The band gaps shown here were calculated for 7 crystals with the rock-salt structure that contain oxygen with GPAW 26.7.0 at the PBE level. The calculations start from structures that had already been relaxed with PBEsol. Mean atomic mass follows from the formula alone and is not a result of the calculations.

| crystal | mean atomic mass (u) | band gap (eV) |
|---|---|---|
| HgO | 108.29 | 0.000 |
| BaO | 76.66 | 1.989 |
| CdO | 64.20 | 0.000 |
| SrO | 51.81 | 3.361 |
| ZnO | 40.69 | 0.930 |
| MgO | 20.15 | 4.784 |
| BeO | 12.51 | 8.491 |

For most crystals, the higher the mean atomic mass, the smaller the band gap. BaO and CdO go against this. BaO has the higher mean atomic mass (76.66 u against 64.20 u), yet its band gap, 1.989 eV, is larger than that of CdO, 0.000 eV.